Collected below are 8 films with (010) faces and their maximum atomic spin moment and density of states near the Fermi level, each value the result of a PBE calculation in GPAW 26.7.0.

<table>
<tr><th>crystal</th><th>crystal structure</th><th>film</th><th>max. spin moment of an atom (μB)</th><th>DOS within 0.2 eV of the Fermi level (states/eV per atom)</th></tr>
<tr><td>FeCo(010)</td><td>P2_1/m</td><td>16.0 Å</td><td>2.8</td><td>0.90</td></tr>
<tr><td>Mn2WB4(010)</td><td>Immm</td><td>7.7 Å</td><td>2.7</td><td>0.48</td></tr>
<tr><td>TiCrO4(010)</td><td>Cmmm</td><td>9.7 Å</td><td>2.4</td><td>0.33</td></tr>
<tr><td>FeSb2(010)</td><td>–</td><td>13 Å, Sb at the surface</td><td>2.0</td><td>0.82</td></tr>
<tr><td>Fe3Sb4P2(010)</td><td>–</td><td>10 Å, P at the surface</td><td>1.0</td><td>0.64</td></tr>
<tr><td>Co3Te4Se2(010)</td><td>–</td><td>9 Å, Se at the surface</td><td>0.7</td><td>0.73</td></tr>
<tr><td>Ti4GaCdSi2(010)</td><td>–</td><td>10 Å, Cd at the surface</td><td>0.7</td><td>0.89</td></tr>
<tr><td>Al3CoNi2(010)</td><td>Cmmm</td><td>6.1 Å</td><td>0.0</td><td>0.50</td></tr>
</table>

Set side by side, the maximum atomic spin moments and densities of states near the Fermi level in the table do not follow each other in any obvious way. FeCo(010) tops the list for maximum atomic spin moment with 2.8 μB, while Al3CoNi2(010) comes last with 0.0 μB.